**Elastic constant C12, longitudinal speed of sound and maximum zone-centre phonon frequency without LO shift of crystals that contain carbon**

Listed: 20 crystals that contain carbon, with their elastic constant C12, longitudinal speed of sound and maximum zone-centre phonon frequency without LO shift from PET-OMAD-S calculations in UPET.

```
crystal             C12 (GPa)  longitudinal speed of sound (km/s)  max. phonon at Γ, no LO shift (cm⁻¹)
SrTiB4C4 (P4/m)           210                               8.751                               1375.58
TaNb2C3 (I4/mmm)          256                               6.901                                619.75
WMoC (I-4m2)              140                               5.956                                741.81
TiB12C2 (R-3m)            151                              12.036                               1083.14
ZnCO3 (R-3c)              107                               6.765                               1392.04
ZrSi3Ge3C (P3m1)           66                               5.829                                703.20
Nb2SiC (P4/mmm)           198                               6.943                                500.15
Ti2MoCN2 (P3m1)           153                               8.287                                675.21
SrScB4C4 (P4/m)           203                               8.953                               1334.77
TaMo2CN2 (P-6m2)          198                               7.332                                655.47
TaVWC2 (R3m)              151                               5.811                                702.65
Al2CS (P3m1)               72                               8.201                                724.06
Hf5CN4 (I4/m)             145                               5.911                                629.67
TiTaWC3 (I4mm)            258                               6.538                                716.17
Zr2VCN2 (I4mm)            185                               7.896                                670.31
CaAl2C2 (P-3m1)            66                               9.325                                577.33
Ti3Mo3C2O4 (P-3m1)        164                               7.380                                687.89
TaNbC2 (P-4m2)            157                               5.837                                718.18
Zr3HfC3N (R3m)            116                               7.170                                660.21
ScTaC2 (R-3m)             106                               7.052                                714.68
```

Though TiB12C2 and Ti2MoCN2 differ little in elastic constant C12 (151 GPa against 153 GPa), their longitudinal speeds of sound differ clearly (12.036 km/s against 8.287 km/s). There is no clear relation between the elastic constant C12 and the longitudinal speed of sound of these crystals. The 3 crystals that contain niobium have a mean elastic constant C12 of 204 GPa, the others one of 147 GPa.